For 10 crystals of space group I4/mmm, the table gives the c-axis phonon-limited electron mobility at 300 K and longitudinal speed of sound as calculated with PBEsol. The calculations were run in Quantum ESPRESSO 7.5. For the mobility, the bands were fitted to HSE06 in VASP, and the electron–phonon couplings come from a GGA in Quantum ESPRESSO.

```
crystal  c-axis phonon-limited electron mobility at 300 K (cm²/(V s))  longitudinal speed of sound (km/s)
Sc2AlN3                                                          75.2                                10.2
Sc3AlN4                                                         152.8                                10.1
Al2GaN3                                                         260.7                                 9.9
Sc2GaN3                                                          20.0                                 8.8
Mg3ZnO4                                                         233.5                                 8.4
Mg2ZnO3                                                         258.9                                 8.1
Sc2InN3                                                           0.3                                 8.0
Ca2BeN2                                                         224.9                                 7.4
Al2Os                                                           123.4                                 6.4
Sr2ZnN2                                                         143.2                                 5.1
```

In this table, the longitudinal speed of sound and the c-axis phonon-limited electron mobility at 300 K show no clear relation to each other. The series Sc2AlN3 75.2 cm²/(V s), Sc2GaN3 20.0 cm²/(V s), Sc2InN3 0.3 cm²/(V s) differs only in one element, taken further down the same group each time. Along it, the c-axis phonon-limited electron mobility at 300 K decreases at every step.